This section reports the band gaps of 11 crystals that contain oxygen. The values were computed at the WC level using GPAW. Each crystal structure had first been relaxed using PBE. Unlike the other columns, the mean atomic mass comes from the formula alone.

```
crystal     structure  band gap (eV)  mean atomic mass (u)
ZrTiPb2O6        Imm2           2.30                    65
ZnBi2O6      P4_2/mnm           0.00                    64
HfTi2PbO6      P4/mmm           0.00                    58
SrZrTiPbO6        I-4           2.46                    53
Ca2GaAuO4      P4/mmm           0.00                    51
HfSiO4           F222           4.92                    45
ZrHfTi2O8          Pm           2.00                    41
GaFeO3            R-3           0.78                    35
TiVO4            Cmcm           0.00                    27
Ti3VO8             Cm           0.28                    27
Si2GeO6          C2/c           3.28                    25
```

Knowing the mean atomic mass of a crystal in this table says little about its band gap. The mean atomic mass hardly separates ZrTiPb2O6 (65 u) from ZnBi2O6 (64 u). The band gap does, with 2.30 eV against 0.00 eV.